## Crystals of three elements: band gap and effective electron mass

This table gives calculated values of the band gap and effective electron mass for 10 crystals of three elements. The calculations were carried out with PBE+D3 in PySCF 2.15.1. All structures had first been relaxed using PBE+D3(BJ), and these calculations start from the relaxed geometries. The column for mean atomic mass comes from the chemical formula alone and not from the calculations.

| crystal | structure | band gap (eV) | mean atomic mass (u) | electron mass (mₑ) |
|---|---|---|---|---|
| LiAsO2 | P4mm | 1.19 | 28.46 | 0.45 |
| SnPb3I8 | P2/m | 2.00 | 146.29 | 0.32 |
| Bi3SbS6 | R3m | 0.45 | 94.11 | 0.22 |
| GaInS2 | Pm | 0.98 | 62.17 | 0.18 |
| Ga4SeS3 | P3m1 | 1.32 | 56.76 | 0.18 |
| GaInS2 | P-6m2 | 0.97 | 62.17 | 0.16 |
| In2SeS | P6_3mc | 0.53 | 85.17 | 0.10 |
| In2SeS | P-3m1 | 0.52 | 85.17 | 0.10 |
| In4Se3S | Cm | 0.40 | 91.03 | 0.08 |
| HgSnS3 | R-3 | 0.52 | 83.10 | 0.08 |

In this set, SnPb3I8 stands at the top in band gap, with 2.00 eV, and In4Se3S at the bottom, with 0.40 eV. The effective electron mass and the band gap tend to rise together: most crystals with a larger effective electron mass also have a larger band gap. Not every pair follows this rule. With 0.22 mₑ against 0.16 mₑ, Bi3SbS6 has a larger effective electron mass than GaInS2 (P-6m2), but its band gap is smaller: 0.45 eV compared with 0.97 eV.